The table below lists the shear modulus, longitudinal speed of sound and bulk modulus of 13 crystals that contain phosphorus, all calculated with WC in GPAW 26.7.0.

| crystal | structure | shear modulus (GPa) | longitudinal speed of sound (km/s) | bulk modulus (GPa) |
|---|---|---|---|---|
| BP | zinc blende | 164 | 11.377 | 169.92 |
| CuSnPF | P4/mmm | 39 | 4.786 | 79.15 |
| NbP | I4_1md | 114 | 7.334 | 201.76 |
| AlP | zinc blende | 46 | 7.947 | 87.36 |
| Ga4As3P | Amm2 | 44 | 5.181 | 74.84 |
| GaP | wurtzite | 50 | 6.142 | 87.08 |
| AlB2AsP2 | I-4m2 | 88 | 8.407 | 124.23 |
| In2AsP | P-4m2 | 29 | 4.367 | 61.22 |
| BP | wurtzite | 164 | 11.395 | 170.30 |
| AlP | wurtzite | 44 | 7.888 | 87.24 |
| Na3P | ReO3 type | 7 | 4.731 | 13.91 |
| InP | zinc blende | 32 | 4.817 | 67.62 |
| GaB3P4 | P-43m | 108 | 9.089 | 139.37 |

If the crystals are compared in pairs, the one with the higher shear modulus mostly has the higher longitudinal speed of sound too. NbP and AlP (zinc blende) go against this trend. NbP has the higher shear modulus of the two (114 GPa against 46 GPa), yet its longitudinal speed of sound, 7.334 km/s, is lower than that of AlP (zinc blende), 7.947 km/s. Of the crystals listed, BP (wurtzite) has the highest longitudinal speed of sound, 11.395 km/s, and In2AsP the lowest, 4.367 km/s. The series BP (wurtzite) 11.395 km/s, AlP (wurtzite) 7.888 km/s, GaP 6.142 km/s replaces a single element by the next one down its group, and each step lowers the longitudinal speed of sound. The 4 crystals that contain boron have a mean longitudinal speed of sound of 10.067 km/s, compared with 5.910 km/s for the rest.